For this report I calculated the formation energy and Young's modulus of 9 crystals that contain selenium, using PET-OMat-S in UPET 0.3.1, and the results are gathered in the table below.

```
crystal,formation energy (eV/atom),Young's modulus (GPa)
CaY2Te2Se2 (P2/m),-1.71,57
Na12Zn2SeS7 (P3m1),-1.05,35
Mg3Zn2Cd3Se8 (Pm),-0.87,48
ZnCd3SeS3 (Imm2),-0.66,54
Zn4Be2Te3Se3 (Cm),-0.54,73
Zn2In2Se3S (P4/mmm),-0.41,72
Ni3SeS (R32),-0.31,121
Zn2TeSe (P4/mmm),-0.25,78
Cu3AsSeS3 (R3m),-0.19,63
```

There is a general tendency for the formation energy to be higher where the Young's modulus is higher. CaY2Te2Se2 and Mg3Zn2Cd3Se8 are a case where the tendency fails, since CaY2Te2Se2 has the higher Young's modulus (57 GPa compared with 48 GPa) but a formation energy that is lower (-1.71 eV/atom compared with -0.87 eV/atom). Cu3AsSeS3 comes out with the highest formation energy in the table, -0.19 eV/atom, whilst CaY2Te2Se2 has the lowest formation energy, -1.71 eV/atom.

It should be remembered that these calculations cannot tell us whether every one of these crystals can be made. Some are known only on paper.